Crystals that contain oxygen: computed density, elastic constant C44 and bulk modulus

The table lists 9 crystals that contain oxygen. For each, it gives the density, elastic constant C44 and bulk modulus. The values were calculated with PBEsol in the unnamed plane-wave code.

| crystal | density (g/cm³) | C44 (GPa) | bulk modulus (GPa) |
|---|---|---|---|
| HfO2 (I4_1/amd) | 8.37 | 25.0 | 190.57 |
| Sr2AlO4 (I4/mmm) | 5.00 | 54.7 | 122.26 |
| BaBiAsO6 (P312) | 6.20 | 33.6 | 91.39 |
| Ba2MnCrO6 (P4/mmm) | 6.77 | 131.5 | 174.60 |
| LuGaO3 (P6_3cm) | 8.26 | 107.0 | 177.45 |
| Ba3ZrHf2O9 (P4/mmm) | 7.69 | 89.9 | 167.17 |
| Ba3In2O5F2 (I4/mmm) | 6.39 | 30.4 | 96.45 |
| Ba5Ta2Nb2O15 (P-3m1) | 7.24 | 52.5 | 124.99 |
| SrHfTi2O6 (P4/mmm) | 6.71 | 36.4 | 195.91 |

Density and bulk modulus tended to rise together. A higher density usually came with a higher bulk modulus. Compare Ba3ZrHf2O9 with SrHfTi2O6. The density of Ba3ZrHf2O9 was 7.69 g/cm³, that of SrHfTi2O6 was 6.71 g/cm³. The bulk modulus came to 167.17 GPa and 195.91 GPa. So the bulk modulus of Ba3ZrHf2O9 was lower, against the tendency. The bulk modulus was highest for SrHfTi2O6 (195.91 GPa) and lowest for BaBiAsO6 (91.39 GPa).